## Data set of elastic constant C44, Debye temperature and mean nearest-neighbour distance for crystals that contain tin

This data set lists the elastic constant C44, Debye temperature and mean nearest-neighbour distance of 6 crystals that contain tin, all calculated with LDA in SIESTA 5.4.2.

```
crystal	C44 (GPa)	elastic Debye temperature (K)	mean nearest-neighbour distance (Å)
Si5Sn3 (P-43m)	54.34	368.04	2.46
Si7Sn (I-42m)	66.59	503.43	2.38
Sn2TeSe (R-3m)	53.23	244.20	3.02
SnO2 (rutile)	83.53	473.36	2.06
Au3Sn (Cu3Au type)	15.92	126.59	2.95
SiGeSn2O8 (I-4m2)	76.47	548.28	1.76
```

Of all crystals in the table, Sn2TeSe has the largest mean nearest-neighbour distance (3.02 Å) and SiGeSn2O8 the smallest (1.76 Å). There is a tendency, with some exceptions, for the mean nearest-neighbour distance to be smaller in crystals where the elastic constant C44 is higher. Not every pair follows the trend. Sn2TeSe, whose elastic constant C44 is higher than that of Au3Sn (53.23 GPa versus 15.92 GPa), has a mean nearest-neighbour distance of 3.02 Å, which is larger than the 2.95 Å found for Au3Sn.